**Computed change in volume per atom, maximum gap near the Fermi level and distance to the site's neighbours of point defects in crystals that contain arsenic**

We calculated the change in volume per atom, maximum gap near the Fermi level and distance to the site's neighbours of 13 point defects in crystals that contain arsenic. The method was r2SCAN+D3(BJ)-ATM, and the program was the unnamed code. The results fill the table below.

| crystal | crystal structure | defect | change in volume (%) | max. gap near the Fermi level (eV) | mean distance to neighbours (Å) |
|---|---|---|---|---|---|
| Al4GaInAs2P4 | C2 | S-doped, cell of 36 atoms | -0.718 | 1.77 | 2.4846 |
| Al2InAsP2 | P3m1 | Se-doped, cell of 54 atoms | -0.034 | 1.67 | 2.5977 |
| Al2GaInAsP3 | Cm | Mg-doped, cell of 48 atoms | 0.577 | 1.62 | 2.4931 |
| Al5Ga3AsP7 | R3m | Sn-doped, cell of 48 atoms | 1.061 | 1.55 | 2.5334 |
| As2S3 | P2_1/c | 4.17% Br | -0.531 | 1.30 | 2.7877 |
| Ga5As4P | Cm | Ge-doped, cell of 50 atoms | 0.041 | 1.25 | 2.3990 |
| Ga3AlAs4 | P-4m2 | Si-doped, +1% biaxial strain in the (001) plane, cell of 32 atoms | -0.529 | 1.01 | 2.3970 |
| BeSnAsP | Cc | Al-doped, cell of 32 atoms | 1.813 | 0.97 | 2.3902 |
| Al2Ga2As3P | P-4m2 | N-doped, cell of 32 atoms | -4.059 | 0.87 | 2.0087 |
| As2Te3 | R-3m | P-doped, cell of 35 atoms | -1.139 | 0.40 | 2.8274 |
| GaIn2As3 | Imm2 | Ge-doped, cell of 30 atoms | 0.065 | 0.32 | 2.5247 |
| InAs | zinc blende | Zr-doped, cell of 54 atoms | 0.519 | 0.31 | 2.6176 |
| In6As5P | P3m1 | Ga-doped, cell of 48 atoms | -0.912 | 0.27 | 2.4682 |

Does the change in volume per atom follow the maximum gap near the Fermi level here? Not in any clear way. The change in volume per atom ranges from -4.059 % for N-doped Al2Ga2As3P up to 1.813 % for Al-doped BeSnAsP.